Crystals of space group Aem2: calculated Poisson's ratio, shear modulus and density

The table below summarises the Poisson's ratio, shear modulus and density of 20 crystals of space group Aem2. All values were obtained from PET-OMat-S calculations performed in UPET.

| crystal | Poisson's ratio | shear modulus (GPa) | density (g/cm³) |
|---|---|---|---|
| CdAg2SnTe2Se2 | 0.37 | 10.86 | 5.567 |
| CdAg2SiTe4 | 0.35 | 11.74 | 5.483 |
| CdAg2SnSe4 | 0.37 | 11.78 | 5.392 |
| ZrZnCu2Se4 | 0.39 | 12.15 | 5.246 |
| GaInAg2Te4 | 0.34 | 12.68 | 5.622 |
| MgCdHg2Te3S | 0.34 | 13.29 | 5.942 |
| MgZnCd2Te4 | 0.32 | 14.54 | 5.024 |
| CuAgHgGeSe4 | 0.35 | 15.81 | 6.088 |
| ZnIn2S4 | 0.26 | 18.68 | 4.024 |
| GaCuSiSe4 | 0.25 | 20.78 | 4.689 |
| Cd2GeSnAs4 | 0.29 | 21.86 | 5.269 |
| BeCu2SnSe4 | 0.33 | 22.17 | 5.312 |
| CdCu2SiS4 | 0.33 | 22.85 | 4.105 |
| MgGePb2N4 | 0.38 | 24.19 | 7.490 |
| Zn2GeSnAs4 | 0.26 | 29.56 | 5.152 |
| Al2Ga2SbAs2P | 0.25 | 37.32 | 4.219 |
| ScAl2InN4 | 0.29 | 74.13 | 4.373 |
| Hf3TaSiGe | 0.23 | 97.88 | 12.315 |
| CoNiB | 0.32 | 106.30 | 8.194 |
| VMoSi2Ge2 | 0.19 | 124.85 | 6.804 |

Of the crystals considered, Hf3TaSiGe has the highest density, at 12.315 g/cm³, whereas ZnIn2S4 has the lowest, at 4.024 g/cm³. The density and the Poisson's ratio do not appear to be related in any systematic way here. A mean density of 7.186 g/cm³ is obtained for the 6 crystals that contain germanium, as opposed to 5.228 g/cm³ for the rest of the set. Comparing ZrZnCu2Se4 with Zn2GeSnAs4, the density is almost unchanged (5.246 g/cm³ and 5.152 g/cm³), yet the Poisson's ratio separates them clearly, with 0.39 and 0.26.